Crystals of space group R32 that contain oxygen: mean nearest-neighbour distance and band gap

For 11 crystals of space group R32 that contain oxygen, we compute the mean nearest-neighbour distance and band gap with PBEsol, using VASP, and collect the results in the table below.

| crystal | mean nearest-neighbour distance (Å) | band gap (eV) |
|---|---|---|
| TiAlO3 | 1.9290 | 0.000 |
| CaZrCo2O6 | 1.9353 | 0.257 |
| SrSc2TiO6 | 1.9611 | 2.275 |
| Lu2YAlO6 | 1.9711 | 3.148 |
| NaLi3Ta4O12 | 2.0000 | 3.095 |
| SrHfTi2O6 | 2.0097 | 0.000 |
| HfZnO3 | 2.0166 | 3.290 |
| SrSc2HfO6 | 2.0359 | 2.844 |
| SrSc2ZrO6 | 2.0432 | 3.117 |
| GaIn3O6 | 2.0532 | 1.309 |
| Ca6Ti2CoNiO12 | 2.0613 | 0.000 |

The mean nearest-neighbour distance ranges from 1.9290 Å for TiAlO3 up to 2.0613 Å for Ca6Ti2CoNiO12. The band gap does not follow the mean nearest-neighbour distance in any clear way here.

Some of these crystals exist only on paper, and calculations like these do not reveal whether all of them can be made.